**Calculated substitution energy and density of states near the Fermi level of arsenic-doped crystals that contain silicon**

Calculations with r2SCAN in the unnamed code were carried out for 14 arsenic-doped crystals that contain silicon, and the resulting substitution energy and density of states near the Fermi level are tabulated below.

```
crystal      crystal structure                      defect  substitution energy (eV)  DOS within 0.4 eV of the Fermi level (states/eV per atom)
FeSi                 CsCl type  As-doped, cell of 32 atoms                       2.5                                                      0.594
CoNi2Si6                  Immm  As-doped, cell of 36 atoms                       1.2                                                      0.168
Co2Ni2Si7Ge               Fmm2  As-doped, cell of 24 atoms                       1.0                                                      0.189
Ta2Si                   I4/mcm  As-doped, cell of 24 atoms                       0.9                                                      0.550
TaW3Si8                 I4/mmm  As-doped, cell of 24 atoms                       0.9                                                      0.186
NiSi                      Pnma  As-doped, cell of 32 atoms                       0.7                                                      0.284
HfTiW2Si4                   Pm  As-doped, cell of 32 atoms                       0.5                                                      0.487
Si11Pb                    P3m1  As-doped, cell of 48 atoms                       0.5                                                      0.126
Si3GeC2                 Cmc2_1  As-doped, cell of 24 atoms                       0.3                                                      0.169
Si2Ge5Sn                  P3m1  As-doped, cell of 32 atoms                       0.1                                                      0.117
Ti3Ta2Si3                 Ama2  As-doped, cell of 32 atoms                       0.0                                                      0.714
Si5C                      C2/m  As-doped, cell of 36 atoms                      -0.8                                                      0.090
ThSiS                   I4/mmm  As-doped, cell of 30 atoms                      -1.0                                                      0.210
Ba5Si3                  P4/ncc  As-doped, cell of 32 atoms                      -1.6                                                      0.474
```

If the crystals are sorted by substitution energy, the values of density of states near the Fermi level show no recognisable trend. The highest density of states near the Fermi level in the table is found for As-doped Ti3Ta2Si3, at 0.714 states/eV per atom, and the lowest density of states near the Fermi level for As-doped Si5C, at 0.090 states/eV per atom. All defects are taken as neutral. Their energies refer to atoms exchanged with the pure elements.